Crystals of three elements and their calculated density, formation energy and mean nearest-neighbour distance

The following table gives density, formation energy and mean nearest-neighbour distance for 8 crystals of three elements. The values were obtained from PET-OMat-S+D3(BJ) calculations performed with UPET.

| crystal | density (g/cm³) | formation energy (eV/atom) | mean nearest-neighbour distance (Å) |
|---|---|---|---|
| GeSn5C4 (I-4) | 6.550 | 0.68 | 2.241 |
| Hg3TeS2 (P3m1) | 7.610 | -0.13 | 2.600 |
| SiGe5N8 (Cc) | 4.913 | -0.38 | 1.801 |
| CaLiH3 (cubic perovskite) | 1.863 | -0.59 | 1.920 |
| Ga4SeS3 (P3m1) | 4.239 | -0.67 | 2.379 |
| Zn2SeS (Cm) | 4.780 | -0.76 | 2.360 |
| Na3PS4 (I-43m) | 2.352 | -1.02 | 2.341 |
| LiScS2 (R-3m) | 2.830 | -1.94 | 2.567 |

- In terms of formation energy, GeSn5C4 (0.68 eV/atom) and LiScS2 (-1.94 eV/atom) mark the two ends of the range.
- In general, the formation energy is higher where the density is higher, although the trend is not strict.
- Zn2SeS and CaLiH3 run against this tendency. The density of Zn2SeS is higher (4.780 g/cm³ against 1.863 g/cm³), yet its formation energy is lower (-0.76 eV/atom against -0.59 eV/atom).